The following table covers 9 crystals of space group P4/mmm that contain tungsten. Their formation energy and mean nearest-neighbour distance are not measured values but results of PBEsol calculations that I carried out with the unnamed code. The column of mean atomic masses is derived from the formulas alone.

| crystal | formation energy (eV/atom) | mean nearest-neighbour distance (Å) | mean atomic mass (u) |
|---|---|---|---|
| RuWO5 | -1.384 | 1.84 | 52.1 |
| Al6WMo | -0.173 | 2.68 | 55.2 |
| Ti5Ru4W | -0.599 | 2.65 | 82.7 |
| TiRu2W | -0.270 | 2.62 | 108.5 |
| NbWMo2 | -0.099 | 2.74 | 117.2 |
| MnW | 0.103 | 2.57 | 119.4 |
| Ta4WMo5 | -0.173 | 2.75 | 138.7 |
| Ta2RuW | -0.273 | 2.75 | 161.7 |
| IrW | -0.294 | 2.75 | 188.0 |

Where one crystal has a larger mean nearest-neighbour distance than another, its mean atomic mass is in most cases higher too. Compared with MnW, Al6WMo has a larger mean nearest-neighbour distance, 2.68 Å against 2.57 Å. Its mean atomic mass, however, is lower: 55.2 u for Al6WMo and 119.4 u for MnW. With a mean nearest-neighbour distance of 2.74 Å, NbWMo2 is close to IrW at 2.75 Å. Their mean atomic masses, 117.2 u and 188.0 u, are clearly different.